Mean nearest-neighbour distance and density of states near the Fermi level for a set of crystals that contain indium

Below are 12 crystals that contain indium with their mean nearest-neighbour distance and density of states near the Fermi level. I computed every value in VASP 6.6.1 at the rev-vdW-DF2 level.

| crystal | structure | mean nearest-neighbour distance (Å) | DOS within 0.2 eV of the Fermi level (states/eV per atom) |
|---|---|---|---|
| InN | rock salt | 2.34 | 0.015 |
| InCuSn | I4mm | 2.86 | 0.454 |
| InGe2BiTe5 | R3m | 2.95 | 0.256 |
| Ga3InSbN3 | P3m1 | 2.09 | 0.133 |
| InNiCuSn | Pmn2_1 | 2.61 | 0.387 |
| GaIn2SeS3 | P3m1 | 2.48 | 0.432 |
| Hf2InN | P6_3/mmc | 2.45 | 0.360 |
| GaInSbI | P3m1 | 2.90 | 0.367 |
| InSbAsP | R3m | 2.64 | 0.189 |
| In2GeSnTe5 | R3m | 2.95 | 0.308 |
| InCu2Au | P4/mmm | 2.75 | 0.271 |
| Zr2InN | P6_3/mmc | 2.48 | 0.413 |

Across this table, the mean nearest-neighbour distance shows no clear dependence on the density of states near the Fermi level.